The values in the table come from r2SCAN+rVV10 calculations in VASP and give the elastic constant C12, elastic constant C11 and effective electron mass of 10 crystals of two elements.

| crystal | structure | C12 (GPa) | C11 (GPa) | electron mass (mₑ) |
|---|---|---|---|---|
| GeH | P-3m1 | 27.6 | 109.8 | 0.074 |
| CdSe | zinc blende | 49.1 | 64.4 | 0.089 |
| ZnO | rock salt | 155.8 | 266.4 | 0.213 |
| AlSb | zinc blende | 42.6 | 86.9 | 0.305 |
| BP | P6_3/mmc | 112.6 | 420.6 | 0.432 |
| WSe2 | P6_3/mmc | 42.8 | 201.8 | 0.499 |
| HgCl | I4/mmm | 24.1 | 24.1 | 0.587 |
| MoS2 | P6_3/mmc | 61.2 | 232.5 | 0.628 |
| ZrS2 | P6_3mc | 29.4 | 141.1 | 0.711 |
| HfO2 | fluorite | 116.2 | 615.8 | 0.840 |

HfO2 has the highest elastic constant C11 in the table, 615.8 GPa, and HgCl has the lowest, 24.1 GPa. The table shows a general tendency for the elastic constant C12 to increase along with the elastic constant C11, although not in every case. Compared with CdSe, ZrS2 has a higher elastic constant C11, 141.1 GPa against 64.4 GPa, but an elastic constant C12 that is lower, 29.4 GPa against 49.1 GPa.